### Calculated net spin moment per atom, band gap, volume per atom and Debye temperature of crystals that contain strontium

The table below lists the net spin moment per atom, band gap, volume per atom and Debye temperature of 9 crystals that contain strontium. All values were calculated with PBEsol using the unnamed plane-wave code.

| crystal | structure | net moment per atom (μB) | band gap (eV) | volume per atom (Å³) | elastic Debye temperature (K) |
|---|---|---|---|---|---|
| Sr3VO4 | Pm-3m | 0.0 | 1.0 | 15.04 | 476 |
| Sr2CuTeO6 | I4/m | 0.1 | 0.3 | 12.47 | 406 |
| Sr4MnCuO6 | C2/m | 0.3 | 0.0 | 14.34 | 408 |
| Sr2TiRuO6 | Fm-3m | 0.2 | 0.0 | 11.82 | 602 |
| Sr2MnO3 | Immm | 0.5 | 0.0 | 14.23 | 475 |
| Sr3ZrTiRuO9 | P3m1 | 0.1 | 0.0 | 12.52 | 585 |
| Sr2ScMnO5F | Pmmm | 0.3 | 0.0 | 12.15 | 606 |
| Sr2MnAlO5F | Pmmm | 0.3 | 0.0 | 10.85 | 680 |
| Sr3NiO4 | Pm-3m | 0.2 | 0.0 | 15.13 | 430 |

The Debye temperature ranges from 406 K for Sr2CuTeO6 to 680 K for Sr2MnAlO5F. Crystals with a larger volume per atom tend to have a lower Debye temperature. The tendency is not without exceptions. Compare Sr3VO4 with Sr2CuTeO6: the volume per atom of Sr3VO4, 15.04 Å³, is larger than the 12.47 Å³ of Sr2CuTeO6, and yet the Debye temperature of Sr3VO4, 476 K, is higher than that of Sr2CuTeO6, 406 K. A similar volume per atom does not mean a similar Debye temperature. Sr2CuTeO6 (12.47 Å³) and Sr3ZrTiRuO9 (12.52 Å³) show this, with Debye temperatures of 406 K and 585 K.

These results do not establish that each crystal can be made. A few of them exist only as entries on paper.